Calculated maximum atomic spin moment, density and mean nearest-neighbour distance for crystals of space group P-1 that contain oxygen

Calculated values only: maximum atomic spin moment, density and mean nearest-neighbour distance of 10 crystals of space group P-1 that contain oxygen, obtained with the unnamed plane-wave code at the PBEsol level.

```json
[
  {"crystal": "V2NiO6", "max. spin moment of an atom (μB)": 1.38, "density (g/cm³)": 4.5, "mean nearest-neighbour distance (Å)": 1.7266},
  {"crystal": "Cu5As2O10", "max. spin moment of an atom (μB)": 0.53, "density (g/cm³)": 5.3, "mean nearest-neighbour distance (Å)": 1.7846},
  {"crystal": "Nb2NiO6", "max. spin moment of an atom (μB)": 1.49, "density (g/cm³)": 5.2, "mean nearest-neighbour distance (Å)": 1.8425},
  {"crystal": "Ta2NiO6", "max. spin moment of an atom (μB)": 1.51, "density (g/cm³)": 7.8, "mean nearest-neighbour distance (Å)": 1.8476},
  {"crystal": "MgMnW2O8", "max. spin moment of an atom (μB)": 4.06, "density (g/cm³)": 7.2, "mean nearest-neighbour distance (Å)": 1.8813},
  {"crystal": "TiV2MoO8", "max. spin moment of an atom (μB)": 0.97, "density (g/cm³)": 5.1, "mean nearest-neighbour distance (Å)": 1.9350},
  {"crystal": "HfTi2VO8", "max. spin moment of an atom (μB)": 0.73, "density (g/cm³)": 5.9, "mean nearest-neighbour distance (Å)": 1.9389},
  {"crystal": "TiVMo2O8", "max. spin moment of an atom (μB)": 0.50, "density (g/cm³)": 5.5, "mean nearest-neighbour distance (Å)": 1.9513},
  {"crystal": "Mn3OF5", "max. spin moment of an atom (μB)": 4.07, "density (g/cm³)": 4.2, "mean nearest-neighbour distance (Å)": 2.0013},
  {"crystal": "Ba2LaRuO6", "max. spin moment of an atom (μB)": 1.67, "density (g/cm³)": 6.6, "mean nearest-neighbour distance (Å)": 2.1436}
]
```

At 2.1436 Å, the mean nearest-neighbour distance of Ba2LaRuO6 is the largest in the set, while V2NiO6 sits at the bottom with 1.7266 Å. The mean nearest-neighbour distance and the maximum atomic spin moment do not follow each other in any clear way here. Each step down the group increases the mean nearest-neighbour distance, as the series shows: V2NiO6 1.7266 Å, Nb2NiO6 1.8425 Å, Ta2NiO6 1.8476 Å.